Density of states near the Fermi level and net spin moment per atom for crystals of space group P3m1 that contain sulfur

Below are the density of states near the Fermi level and net spin moment per atom of 14 crystals of space group P3m1 that contain sulfur, as calculated using PBE in CP2K 2026.2. The geometries used here are those obtained from an earlier relaxation with PBE+D3(BJ).

```
crystal    DOS within 0.2 eV of the Fermi level (states/eV per atom)  net moment per atom (μB)
VReSe2S2                                                        0.81                      0.00
ReWSe2S2                                                        0.48                      0.03
ReMo2S6                                                         0.39                      0.05
V2TeSeS2                                                        0.56                      0.29
TaReSe3S                                                        0.78                      0.00
TaReSe2S2                                                       0.77                      0.00
ReMoSe2S2                                                       0.47                      0.02
TiWTeS3                                                         0.57                      0.08
NbFeS4                                                          1.11                      0.00
VPtSe3S                                                         0.46                      0.21
TaFeS4                                                          1.10                      0.00
NbReSe2S2                                                       0.73                      0.04
VMoSeS3                                                         0.31                      0.13
VWTeS3                                                          0.39                      0.12
```

The density of states near the Fermi level ranges from 0.31 states/eV per atom for VMoSeS3 to 1.11 states/eV per atom for NbFeS4. Crystals whose net spin moment per atom is larger mostly show a lower density of states near the Fermi level. V2TeSeS2 and ReMo2S6 are an exception: the net spin moment per atom of V2TeSeS2 is larger (0.29 μB against 0.05 μB), but its density of states near the Fermi level of 0.56 states/eV per atom is higher than that of ReMo2S6 (0.39 states/eV per atom). The series VReSe2S2 0.81 states/eV per atom, NbReSe2S2 0.73 states/eV per atom, TaReSe2S2 0.77 states/eV per atom moves one element down its group, and the density of states near the Fermi level changes direction along the way. Averaged over the 3 crystals that contain molybdenum, the density of states near the Fermi level is 0.39 states/eV per atom. For the others the mean is 0.71 states/eV per atom.